Crystals of space group P2/m that contain rhodium and their calculated Young's modulus, lattice parameter a and transverse speed of sound

Using UPET 0.3.1 at the PET-OMat-S level, the Young's modulus, lattice parameter a and transverse speed of sound were computed for 6 crystals of space group P2/m that contain rhodium, and the table below reports them.

```
crystal      Young's modulus (GPa)  a (Å)  transverse speed of sound (km/s)
Al8CoNi4Rh                     216   6.97                             4.024
Au3Pd2Pt2Rh                    123   4.92                             1.634
Sc4Fe3CoRh4                    146   4.79                             2.779
Sc4FeCo3Rh4                    141   4.78                             2.668
Cu2AgRh                        130   4.62                             2.188
CoRh                           222   4.48                             3.027
```

The values for lattice parameter a and Young's modulus appear unrelated in this table. Among all entries, Al8CoNi4Rh shows the largest lattice parameter a and CoRh the smallest lattice parameter a, with values of 6.97 Å and 4.48 Å respectively.